**Computed density and volume per atom of crystals of the WC type**

The table below lists the density and volume per atom of 8 crystals of the WC type, calculated with PBE in the unnamed plane-wave code. Unlike the other columns, the mean atomic mass was not calculated but taken from the formula.

```
crystal  mean atomic mass (u)  density (g/cm³)  volume per atom (Å³)
CsC                      72.5              3.1                  39.0
NaLa                     81.0              3.8                  35.8
SnO                      67.4              5.9                  18.9
InOs                    152.5             14.6                  17.4
YN                       51.5              5.7                  14.9
AlRu                     64.0              7.5                  14.1
MoF                      57.5              7.7                  12.4
TaN                      97.5             14.8                  10.9
```

On the whole, the volume per atom tends to be smaller where the density is higher. This does not hold for InOs and AlRu. Although InOs has a higher density, 14.6 g/cm³ against 7.5 g/cm³, its volume per atom of 17.4 Å³ is larger than the 14.1 Å³ of AlRu. With an average atomic mass of 152.5 u against 64.0 u for AlRu, the atoms of InOs are heavier, and that is why InOs is the denser crystal even though each atom has more room. The smallest volume per atom belongs to TaN, at 10.9 Å³. The largest belongs to CsC, at 39.0 Å³.

The densities here are probably a little too low, since PBE usually gives volumes slightly larger than measured.